Crystals that contain selenium: computed formation energy and minimum direct gap

The table lists formation energy and minimum direct gap for 18 crystals that contain selenium, calculated at the PBE level with GPAW. The mean atomic mass is not a calculated result but follows from the formula.

```
crystal             mean atomic mass (u)  formation energy (eV/atom)  minimum direct gap (eV)
SnSe2O6 (P2_1/c)                    41.4                      -1.042                    3.391
Mg6Se5S (P3m1)                      47.7                      -1.287                    2.654
ZnBeSe2 (R3m)                       58.1                      -0.711                    2.158
LaGaSe3 (R3c)                       89.1                      -1.157                    2.058
ZnPbSeS (R3m)                       95.9                      -0.510                    1.561
ZnBeTeSe (R3m)                      70.2                      -0.561                    1.403
SrAgHSe (P4/nmm)                    68.9                      -0.781                    1.134
Na3Tl2Ag3Se4 (Cm)                   93.1                      -0.509                    1.116
ScAgSe2 (I4_1/amd)                  77.7                      -1.028                    1.053
Cs2Ni3Se4 (Fmmm)                    84.2                      -0.661                    0.767
Zn3Te2Se (P3m1)                     88.4                      -0.527                    0.586
GePb2SeS2 (P3m1)                   105.0                      -0.423                    0.471
BaCu2Se2 (I4/mmm)                   84.5                      -0.858                    0.420
GeSnTeSe (P4mm)                     99.5                      -0.246                    0.406
Zn2CdHgSe4 (P-42m)                  95.0                      -0.559                    0.298
ZrHf3Se8 (Pmm2)                    104.9                      -1.038                    0.292
Zn3HgSe4 (P3m1)                     89.1                      -0.567                    0.200
Zn2HgTe2Se (I-4m2)                 110.9                      -0.419                    0.160
```

The minimum direct gap of SnSe2O6, 3.391 eV, is the largest minimum direct gap listed, while that of Zn2HgTe2Se, 0.160 eV, is the smallest minimum direct gap. In general, the minimum direct gap is smaller where the mean atomic mass is higher.

ZnPbSeS and BaCu2Se2 go against this tendency: ZnPbSeS has the higher mean atomic mass (95.9 u against 84.5 u), yet its minimum direct gap is larger (1.561 eV against 0.420 eV). Averaged over the 3 crystals that contain mercury, the minimum direct gap is 0.219 eV, compared with 1.298 eV for the rest. The mean atomic mass barely separates LaGaSe3 (89.1 u) from Zn3Te2Se (88.4 u). The minimum direct gap does: 2.058 eV against 0.586 eV.